Below are the distance to the site's neighbours, change in volume per atom, density of states near the Fermi level and substitution energy for 13 boron-doped crystals. All values were calculated with r2SCAN using the unnamed code.

| crystal | crystal structure | defect | mean distance to neighbours (Å) | change in volume (%) | DOS within 0.4 eV of the Fermi level (states/eV per atom) | substitution energy (eV) |
|---|---|---|---|---|---|---|
| Si2GeSnC2 | P3m1 | B-doped, cell of 36 atoms | 1.94 | 0.470 | 0.05 | -0.209 |
| Si9C | R3m | B-doped, cell of 40 atoms | 2.00 | 0.306 | 0.08 | -0.867 |
| Si7C | C2/m | B-doped, cell of 32 atoms | 2.08 | 0.650 | 0.10 | -0.672 |
| ZrHfC2 | R-3m | B-doped, cell of 28 atoms | 2.38 | 0.735 | 0.16 | 1.365 |
| Si3GeC2 | I-4m2 | B-doped, cell of 30 atoms | 1.99 | 1.013 | 0.17 | -0.517 |
| HfTa2C3 | Immm | B-doped, −1.5% biaxial strain in the (001) plane, cell of 30 atoms | 2.25 | 0.322 | 0.25 | 0.554 |
| Ti2CN | R-3m | B-doped, cell of 28 atoms | 2.18 | 1.244 | 0.27 | 2.874 |
| Nb2Si3C5 | P3m1 | B-doped, cell of 40 atoms | 2.08 | 0.557 | 0.32 | 0.981 |
| HfWGeC | R3m | B-doped, cell of 28 atoms | 2.23 | 0.504 | 0.33 | 0.071 |
| Ti4TaAl2C3 | R3m | B-doped, cell of 40 atoms | 2.16 | 0.769 | 0.34 | 1.560 |
| ZrMoN2 | P-6m2 | B-doped, cell of 36 atoms | 2.29 | 0.507 | 0.46 | 0.987 |
| Ti3AlC | Pm-3m | B-doped, cell of 35 atoms | 2.12 | 0.880 | 0.60 | 1.162 |
| V3GeN | Cmcm | B-doped, cell of 30 atoms | 2.06 | 0.565 | 0.69 | 1.853 |

- In most cases, a crystal with a higher substitution energy also has a higher density of states near the Fermi level.
- Compare B-doped ZrHfC2 with B-doped HfWGeC. The substitution energy of B-doped ZrHfC2 is higher (1.365 eV against 0.071 eV), while its density of states near the Fermi level is lower (0.16 states/eV per atom against 0.33 states/eV per atom).
- A second exception involves B-doped Ti2CN and B-doped ZrMoN2. B-doped Ti2CN has the higher substitution energy (2.874 eV against 0.987 eV), yet its density of states near the Fermi level of 0.27 states/eV per atom is lower than the 0.46 states/eV per atom found for B-doped ZrMoN2.
- Of all the crystals listed, B-doped V3GeN has the highest density of states near the Fermi level (0.69 states/eV per atom) and B-doped Si2GeSnC2 the lowest (0.05 states/eV per atom).
- For the 5 crystals that contain silicon, the density of states near the Fermi level averages 0.14 states/eV per atom. The other crystals average 0.39 states/eV per atom.

For the defect energies, atoms are taken from or given to the pure elements, and the defects carry no charge.